# Calculated mean nearest-neighbour distance, minimum direct gap and ionisation energy of films with (100) faces

The following table contains mean nearest-neighbour distance, minimum direct gap and ionisation energy for 12 films with (100) faces. The values were calculated with the unnamed plane-wave code at the HSE06 level.

| crystal | crystal structure | film | mean nearest-neighbour distance (Å) | minimum direct gap (eV) | ionisation energy (eV) |
|---|---|---|---|---|---|
| Sr5TeSe4(100) | I4/m | 14.9 Å | 3.0689 | 3.01 | 4.92 |
| Sn2Te5(100) | C2/m | 17.5 Å | 2.8420 | 1.26 | 4.95 |
| AgSbS(100) | Pnma | 18.5 Å | 2.4555 | 1.24 | 5.13 |
| Mg2Zn2HgSe5(100) | I-4m2 | 4.1 Å | 2.4433 | 2.69 | 6.11 |
| Mg2ZnSe2S(100) | Cmc2_1 | 12.3 Å | 2.4370 | 3.63 | 6.72 |
| LaZnPO(100) | P4/nmm | 6.0 Å | 2.3218 | 1.54 | 4.07 |
| Pb3O4(100) | Pbam | 17.0 Å | 2.2001 | 2.56 | 6.56 |
| Ca2PtO4(100) | Pbam | 11.4 Å | 2.0831 | 1.71 | 5.19 |
| AlCu2BS4(100) | I-4 | 7.6 Å | 2.0262 | 2.29 | 6.17 |
| TaZn2N3(100) | Cmc2_1 | 4.9 Å | 1.9167 | 3.63 | 5.98 |
| TeO2(100) | P2_12_12_1 | 4.3 Å | 1.8767 | 4.84 | 6.86 |
| SiO2(100) | rutile | 8.4 Å | 1.7233 | 6.81 | 9.97 |

Where the ionisation energy is higher, the mean nearest-neighbour distance is, as a rule, smaller. An exception is formed by Mg2ZnSe2S(100) and TaZn2N3(100): the ionisation energy of Mg2ZnSe2S(100) (6.72 eV) is higher than that of TaZn2N3(100) (5.98 eV), yet its mean nearest-neighbour distance (2.4370 Å) is larger than that of TaZn2N3(100) (1.9167 Å).